We calculated the elastic constant C44, bulk modulus and density of 16 crystals that contain aluminium with PET-MAD-S 1.6 in UPET, and the table summarizes the results.

```
crystal,structure,C44 (GPa),bulk modulus (GPa),density (g/cm³)
AlGaBN3,P3m1,110.5,230,4.48
YSc2Al2N5,R-3m,135.7,203,4.70
AlCo,CsCl type,161.5,161,6.36
TiAl2Rh,P3m1,55.9,118,5.54
AlCu,NiAs type,53.1,107,5.65
NbAl5,P-3m1,14.0,99,3.84
Al3B2As3P2,R3m,53.1,91,3.55
Zr2AlSb3,P-4m2,44.1,85,6.96
Al3Ga3Ag2,P-4m2,7.0,82,6.35
Al3SbPN,P3m1,32.3,80,3.57
LaAl3Pd,I4mm,44.5,77,5.32
Al3In,I4/mmm,18.6,76,4.45
Al4As3P,R3m,36.2,71,3.38
LiLu4AlSe8,F-43m,28.1,55,6.31
Al2GaInSb4,P-4m2,32.4,48,4.91
AlIn4Sb5,R3m,20.0,45,5.38
```

The elastic constant C44 ranges from 7.0 GPa for Al3Ga3Ag2 to 161.5 GPa for AlCo. The bulk modulus and the elastic constant C44 tend to go together in this table: a higher bulk modulus usually comes with a higher elastic constant C44. The trend does not hold for NbAl5 and Al4As3P. The bulk modulus is 99 GPa for NbAl5 and 71 GPa for Al4As3P, while the elastic constant C44 is 14.0 GPa and 36.2 GPa respectively, so the elastic constant C44 of NbAl5 is lower. Al3Ga3Ag2 and Al2GaInSb4 do not follow the tendency either. Although the bulk modulus of Al3Ga3Ag2 is higher (82 GPa versus 48 GPa), Al3Ga3Ag2 has an elastic constant C44 that is lower than that of Al2GaInSb4, 7.0 GPa versus 32.4 GPa. Averaged over the 3 crystals that contain nitrogen, the elastic constant C44 is 92.8 GPa. For the remaining crystals the mean is 43.7 GPa.

Keep in mind that these calculations say nothing about whether each crystal can be made. Some of them are known only from calculations.